The table below lists the distance to the site's neighbours, change in volume per atom and substitution energy of 7 point defects in crystals that contain palladium, all calculated with PET-OMAD-S in UPET.

| crystal | crystal structure | defect | mean distance to neighbours (Å) | change in volume (%) | substitution energy (eV) |
|---|---|---|---|---|---|
| La3Pd4 | R-3 | Ba-doped, cell of 28 atoms | 3.26 | 1.1 | 1.180 |
| TiPd2WSi4 | P4/mmm | Cu-doped, cell of 32 atoms | 2.79 | -0.5 | 0.984 |
| ScPd6Sb | P4/mmm | As-doped, cell of 32 atoms | 2.78 | -0.8 | 0.952 |
| ZnAl4Pd | R-3m | In-doped, cell of 24 atoms | 2.76 | 3.1 | 0.656 |
| ZrPdSn | half-Heusler | Al-doped, cell of 24 atoms | 2.66 | -0.8 | 0.632 |
| PdTe2 | Pa-3 | S-doped, cell of 24 atoms | 2.59 | -1.8 | 0.321 |
| Ti3Pd5 | P4/mmm | Au-doped, cell of 32 atoms | 2.75 | 0.4 | 0.068 |

As a rough rule in this table, the substitution energy is higher for crystals whose distance to the site's neighbours is larger, although not every pair follows it. This does not hold for Au-doped Ti3Pd5 and Al-doped ZrPdSn: the distance to the site's neighbours of Au-doped Ti3Pd5 is larger (2.75 Å compared with 2.66 Å), but its substitution energy is lower, 0.068 eV against 0.632 eV.

The defects are neutral, and their energies refer to atoms exchanged with the pure elements.